Calculated with MACE-MPA-0+D3(BJ) in MACE 0.3.16, the lattice parameter a, elastic constant C12 and shear modulus of 15 crystals of space group Fm-3m are listed here.

| crystal | a (Å) | C12 (GPa) | shear modulus (GPa) |
|---|---|---|---|
| SrTi2PbO6 | 7.87 | 116.12 | 103 |
| NaLiTa2O6 | 7.91 | 77.14 | 102 |
| Sr2LuFeO6 | 8.04 | 76.31 | 68 |
| LiLaSn2O6 | 8.07 | 87.00 | 85 |
| HfTiPb2O6 | 8.08 | 112.77 | 72 |
| Ba2TiSnO6 | 8.14 | 92.75 | 100 |
| Sr2TiPbO6 | 8.17 | 81.12 | 73 |
| Ba2ZrTiO6 | 8.23 | 97.67 | 94 |
| Ba2ZrPdO6 | 8.26 | 84.14 | 72 |
| Sr2HfPbO6 | 8.36 | 78.43 | 77 |
| Sr2ZrPbO6 | 8.42 | 77.43 | 69 |
| Ba2SnPbO6 | 8.48 | 72.32 | 71 |
| Rb2MnF6 | 8.62 | 12.54 | 11 |
| Ba2BiSbO6 | 8.64 | 69.58 | 59 |
| Cs2SnI6 | 11.68 | 10.44 | 5 |

As a rule, though not in every case, the crystals with a higher elastic constant C12 also have a higher shear modulus. The tendency fails for HfTiPb2O6 and NaLiTa2O6: elastic constant C12 112.77 GPa against 77.14 GPa, shear modulus 72 GPa against 102 GPa. The crystal with the higher elastic constant C12, HfTiPb2O6, has the lower shear modulus.

Averaged over the 5 crystals that contain titanium, the shear modulus is 88 GPa, against 62 GPa for the rest. In the series Sr2TiPbO6 73 GPa, Sr2ZrPbO6 69 GPa, Sr2HfPbO6 77 GPa, one element moves down its group, and the shear modulus does not change in one direction.